### Crystals of three elements, calculated density and volume per atom

In the table, 9 crystals of three elements are given with their density and volume per atom, which were obtained from MACE-MPA-0 calculations in MACE. The mean atomic mass column is obtained from the formula alone, not from the calculations.

```
crystal      structure  density (g/cm³)  mean atomic mass (u)  volume per atom (Å³)
CoCu6Pt          P-6m2           10.579                  79.4                  12.5
Al2PtRu         P4/mmm           10.466                  87.5                  13.9
MgCo6Sn6        P6/mmm            8.573                  83.9                  16.2
FeNiB             Amm2            7.732                  41.8                   9.0
LiAg2Sn       P4_2/mmc            7.534                  85.3                  18.8
CrCu2O4           Imma            5.547                  34.7                  10.4
YAl2N3           P-3m1            4.857                  30.8                  10.5
CaLiBi    half-Heusler            4.575                  85.3                  31.0
Mg2CdO3             R3            4.230                  34.8                  13.7
```

Of all crystals in the table, FeNiB has the smallest volume per atom (9.0 Å³) and CaLiBi the largest (31.0 Å³). In general, the volume per atom is larger where the mean atomic mass is higher.

An exception is found for FeNiB and YAl2N3: the mean atomic mass of FeNiB is higher (41.8 u against 30.8 u), yet its volume per atom is smaller (9.0 Å³ against 10.5 Å³). A nearly equal mean atomic mass (83.9 u and 85.3 u) does not imply a similar volume per atom, as is seen for MgCo6Sn6 and CaLiBi, with 16.2 Å³ and 31.0 Å³.